Volume per atom and density of crystals that contain yttrium

This table covers 15 crystals that contain yttrium. The columns give volume per atom and density, calculated with PBE in VASP. The mean atomic mass is not a calculated result. It follows from the formula.

| crystal | structure | volume per atom (Å³) | density (g/cm³) | mean atomic mass (u) |
|---|---|---|---|---|
| Y2AlN3 | P2/c | 12.64 | 5.40 | 41.14 |
| YNbN2 | P-3m1 | 12.77 | 6.82 | 52.46 |
| YRh3B | Pm-3m | 14.83 | 9.15 | 81.69 |
| Li3YPdIr3 | R-3m | 15.19 | 10.84 | 99.10 |
| YPt3F2 | P6/mmm | 16.89 | 11.67 | 118.69 |
| YCuBP | P4/mmm | 18.33 | 4.40 | 48.56 |
| Y4S3N2 | C2/m | 21.34 | 4.15 | 53.31 |
| Li2YAl3 | P6/mmm | 21.58 | 2.36 | 30.62 |
| Y4F3 | P-42m | 22.24 | 4.40 | 58.95 |
| Y2SiO | P6/mmm | 22.53 | 4.09 | 55.47 |
| Y3B | Cu3Au type | 23.04 | 5.00 | 69.38 |
| Li3Y | P6_3/mmc | 23.31 | 1.95 | 27.43 |
| Y3NbN4 | P6mm | 26.95 | 3.20 | 51.96 |
| YTi | P6/mmm | 29.04 | 3.91 | 68.39 |
| PrYSe3 | P1 | 36.21 | 4.28 | 93.35 |

PrYSe3 has the largest volume per atom in the table, 36.21 Å³. The smallest volume per atom belongs to Y2AlN3, with 12.64 Å³. A higher density mostly goes with a smaller volume per atom.

PrYSe3 does not follow this. Its density is higher than that of Li2YAl3, 4.28 g/cm³ against 2.36 g/cm³. Yet its volume per atom is larger: 36.21 Å³ against 21.58 Å³. Density is mean atomic mass divided by volume per atom. For PrYSe3 the volume per atom is larger than for Li2YAl3. But the mean atomic mass is 93.35 u against 30.62 u. The heavier atoms make PrYSe3 the denser crystal.